Using SIESTA with PW91, I calculated the density, mean nearest-neighbour distance and formation energy of 13 crystals that contain oxygen, as listed below.

| crystal | structure | density (g/cm³) | mean nearest-neighbour distance (Å) | formation energy (eV/atom) |
|---|---|---|---|---|
| Ba4ZrHfPb2O12 | I4/mmm | 7.50 | 2.295 | -2.68 |
| ScInO3 | R32 | 5.43 | 2.122 | -2.68 |
| LiNbO3 | C2/m | 3.93 | 1.989 | -2.63 |
| Li2Al3AgO6 | C2/m | 4.32 | 2.013 | -2.44 |
| YSbO4 | P2/c | 5.85 | 2.054 | -2.41 |
| Mg3CdO4 | Cm | 3.84 | 2.027 | -2.27 |
| Si2GeO6 | C222 | 2.78 | 1.649 | -2.21 |
| MgZnO2 | P3m1 | 4.10 | 1.998 | -2.14 |
| AlCuO2 | P6_3/mmc | 4.96 | 1.894 | -2.11 |
| Mg2ZnCdO4 | P4/mmm | 5.43 | 2.231 | -1.98 |
| V3InO6 | R3 | 2.68 | 1.778 | -1.93 |
| MnInO3 | P6_3/mmc | 5.96 | 2.004 | -1.71 |
| LiInO | P4/mmm | 5.43 | 2.193 | -1.23 |

- There was a general tendency for a larger mean nearest-neighbour distance to go with a higher density.
- Mg3CdO4 and AlCuO2 did not fit this. The mean nearest-neighbour distance of Mg3CdO4 was larger (2.027 Å against 1.894 Å), but its density was lower, 3.84 g/cm³ against 4.96 g/cm³.
- The mean nearest-neighbour distance ranged from 1.649 Å for Si2GeO6 up to 2.295 Å for Ba4ZrHfPb2O12.